Calculated with r2SCAN in the unnamed code, the formation energy and maximum zone-centre phonon frequency without LO shift of 13 crystals of space group R-3m that contain carbon are collected in the table below.

| crystal | formation energy (eV/atom) | max. phonon at Γ, no LO shift (cm⁻¹) |
|---|---|---|
| ZrNbC2 | -0.9061 | 681.88 |
| Ti2CO | -1.9934 | 687.89 |
| ZrHfC2 | -1.1018 | 688.66 |
| ZrVC2 | -0.7175 | 695.67 |
| HfNbC2 | -0.9373 | 699.40 |
| ScNbC2 | -0.8143 | 704.73 |
| TaSiC2 | 0.0865 | 751.41 |
| TaAlC2 | -0.2578 | 760.80 |
| ThGa2C | 0.0200 | 974.09 |
| ThAl2C | 0.0806 | 1041.99 |
| ThP2C | -0.0712 | 1131.89 |
| ThB2C | -0.6223 | 1314.26 |
| B13C2 | -0.1067 | 1574.64 |

- Crystals with a higher formation energy mostly have a higher maximum zone-centre phonon frequency without LO shift as well.
- The tendency does not hold for TaSiC2 and ThB2C. Of the two, TaSiC2 has the higher formation energy (0.0865 eV/atom against -0.6223 eV/atom), while its maximum zone-centre phonon frequency without LO shift is lower: 751.41 cm⁻¹ against 1314.26 cm⁻¹.
- Likewise, ThAl2C has a higher formation energy than B13C2 (0.0806 eV/atom and -0.1067 eV/atom, respectively), but the maximum zone-centre phonon frequency without LO shift of ThAl2C is lower, at 1041.99 cm⁻¹ against 1574.64 cm⁻¹.